For 13 sheets that contain tungsten, we calculated the mean nearest-neighbour distance and energy above the bulk with rVV10 in the unnamed code, and the results are collected in the table below.

| crystal | form | mean nearest-neighbour distance (Å) | energy above the bulk (J/m²) |
|---|---|---|---|
| NbWTe4 | 3 layers | 2.778 | 0.487 |
| WTe2 | 3 layers | 2.768 | 0.474 |
| WMoTe4 | 4 layers | 2.765 | 0.473 |
| WMoTe3S | single layer | 2.598 | 0.461 |
| WSe2 | single layer | 2.572 | 0.457 |
| W2Mo3Se7S3 | single layer | 2.504 | 0.450 |
| Ag2WSe4 | single layer | 2.479 | 0.379 |
| ReWTeS3 | single layer | 2.473 | 0.464 |
| Nb2W2MoS10 | single layer | 2.446 | 0.487 |
| W2MoS6 | 3 layers | 2.436 | 0.478 |
| HfW2O8 | 3 layers | 1.813 | 0.571 |
| WMoO6 | single layer | 1.791 | 0.446 |
| CrW2MoO12 | single layer | 1.750 | 0.437 |

HfW2O8 shows the highest energy above the bulk in the set, 0.571 J/m², and Ag2WSe4 the lowest, 0.379 J/m². Within this set, the mean nearest-neighbour distance shows no evident dependence on the energy above the bulk. Of the crystals in the table, 3 contain selenium. Their mean energy above the bulk is 0.429 J/m², whereas that of the others is 0.478 J/m².